Minimum direct gaps for a set of crystals that contain antimony

This section reports minimum direct gaps of 7 crystals that contain antimony, computed with LDA in PySCF 2.15.1. The input structures were relaxed with PBE prior to this work. The mean atomic mass is not a calculated quantity. It follows directly from the chemical formula.

```
crystal        structure  minimum direct gap (eV)  mean atomic mass (u)
K4TaSbO6              P3                      3.1                    46
KAg2SbS4           I-42m                      0.9                    63
K2Sn2SbAs           P3m1                      0.4                    85
Al2GaSb3            P3m1                      0.3                    81
K4NbSbO6              P3                      2.8                    39
Al3GaSbAs2P         Amm2                      0.6                    57
AlSb         zinc blende                      1.3                    74
```

- The minimum direct gap ranges from 0.3 eV for Al2GaSb3 to 3.1 eV for K4TaSbO6.
- Crystals with a larger minimum direct gap tend to have a lower mean atomic mass, though not in every case.
- The tendency does not hold for AlSb compared with Al3GaSbAs2P. With a larger minimum direct gap (1.3 eV, against 0.6 eV for Al3GaSbAs2P), AlSb has a higher mean atomic mass, 74 u against 57 u.
- Splitting the table by whether the crystals contain potassium gives mean minimum direct gaps of 1.8 eV for those 4 crystals and 0.7 eV for the others.